Crystals that contain rhodium: density and Fermi velocity

The density and Fermi velocity of 9 crystals that contain rhodium were calculated with SIESTA 5.4.2 at the PBE level and are collected in the table.

\begin{tabular}{lrr}
\hline
crystal & density (g/cm³) & mean Fermi velocity (×10⁵ m/s) \\
\hline
TaAl2Rh (P4/mmm) & 9.06 & 4.882 \\
Cu2PtRh (I-4m2) & 12.96 & 1.946 \\
RhRu (R-3m) & 12.14 & 5.916 \\
RhMo2 (fluorite) & 9.11 & 3.536 \\
Al2RhOs (Heusler) & 10.51 & 7.974 \\
RhO2 (fluorite) & 7.52 & 4.596 \\
TiRh (CsCl type) & 8.30 & 3.419 \\
CuRh (WC type) & 10.37 & 2.312 \\
TiRh3 (Cu3Au type) & 10.37 & 3.979 \\
\hline
\end{tabular}

The highest density belongs to Cu2PtRh (12.96 g/cm³), the lowest density to RhO2 (7.52 g/cm³). Across these crystals, the Fermi velocity shows no clear trend with the density. Al2RhOs and TiRh3 have nearly the same density (10.51 g/cm³ and 10.37 g/cm³) but clearly different Fermi velocities (7.974 ×10⁵ m/s and 3.979 ×10⁵ m/s).